# Maximum gap near the Fermi level, maximum shift of a host atom and outward shift of the neighbours for point defects in crystals that contain oxygen: calculated values

We computed maximum gap near the Fermi level, maximum shift of a host atom and outward shift of the neighbours with r2SCAN+D3(BJ) in VASP 6.6.1 for 12 point defects in crystals that contain oxygen, and the table gives the results.

| crystal | crystal structure | defect | max. gap near the Fermi level (eV) | max. shift of a host atom (Å) | mean outward shift of neighbours (Å) |
|---|---|---|---|---|---|
| MgSn3O4 | I4mm | Mg-on-Sn antisite (site 2 of 2), cell of 32 atoms | 1.694 | 0.15 | 0.067 |
| AgNO2 | Imm2 | N vacancy, cell of 31 atoms | 0.569 | 0.92 | -0.579 |
| BiC2O3 | C2/m | O vacancy (1-fold site), cell of 35 atoms | 1.856 | 0.59 | -0.269 |
| BiBrO | P4/nmm | Bi vacancy, cell of 23 atoms | 2.768 | 0.25 | 0.244 |
| CdH2O2 | P-3m1 | Cd vacancy, cell of 29 atoms | 2.259 | 0.59 | 0.230 |
| As3H5O10 | P-1 | O vacancy (site 2 of 5), cell of 35 atoms | 4.319 | 0.97 | -0.951 |
| HgO | P3_121 | Hg vacancy, cell of 23 atoms | 0.739 | 0.80 | 0.539 |
| MgSnO2 | Pm | Mg-on-Sn antisite (site 1 of 3), cell of 24 atoms | 1.675 | 0.34 | 0.031 |
| BaP2H4O4 | Ccce | Ba vacancy, cell of 43 atoms | 5.354 | 0.55 | 0.428 |
| ZnCdH4O4 | P2/m | O vacancy (3-fold site), cell of 29 atoms | 3.351 | 1.00 | -0.904 |
| Hg2SO4 | P2/c | O vacancy (site 1 of 2), cell of 27 atoms | 2.497 | 1.20 | -0.316 |
| ZrO2 | CdI2 type | Zr vacancy, cell of 26 atoms | 3.290 | 1.00 | 0.397 |

For these crystals, the maximum shift of a host atom does not follow the maximum gap near the Fermi level in any consistent way. Among the crystals that contain hydrogen, 4 in number, the mean maximum gap near the Fermi level is 3.821 eV. For the other crystals it is 1.886 eV. For the maximum gap near the Fermi level, the extremes are the Ba vacancy in BaP2H4O4 (5.354 eV) and the N vacancy in AgNO2 (0.569 eV).